Crystals that contain sulfur: effective electron mass and band gap

The table lists 12 crystals that contain sulfur with their effective electron mass and band gap. Every value comes from my r2SCAN calculations in GPAW. The atomic positions and cells were taken from a prior rev-vdW-DF2 relaxation.

| crystal | structure | electron mass (mₑ) | band gap (eV) |
|---|---|---|---|
| GeSnS2 | Cmc2_1 | 0.284 | 0.967 |
| Ge4SeS3 | Pm | 0.263 | 1.123 |
| GeSnS2 | P4/nmm | 0.311 | 0.311 |
| WMo3Te6S2 | Pm | 0.621 | 0.772 |
| Ge2SeS | P2_1/m | 0.262 | 1.131 |
| Sn4SeS3 | Pm | 0.230 | 0.846 |
| Ge4TeSeS2 | Cm | 0.238 | 0.965 |
| Sc2Ge2S5 | P-3m1 | 0.431 | 1.100 |
| Ge2SeS | Pmc2_1 | 0.247 | 1.080 |
| Ge2SeS | Pmn2_1 | 0.280 | 0.960 |
| Sn2SeS | Pmc2_1 | 0.208 | 0.761 |
| Pb8Te2Se5S | Pm | 0.220 | 0.452 |

Band gap and effective electron mass don't seem to be connected here in any obvious way. If I take only the 8 crystals that contain selenium, the effective electron mass averages 0.243 mₑ. The others average 0.412 mₑ.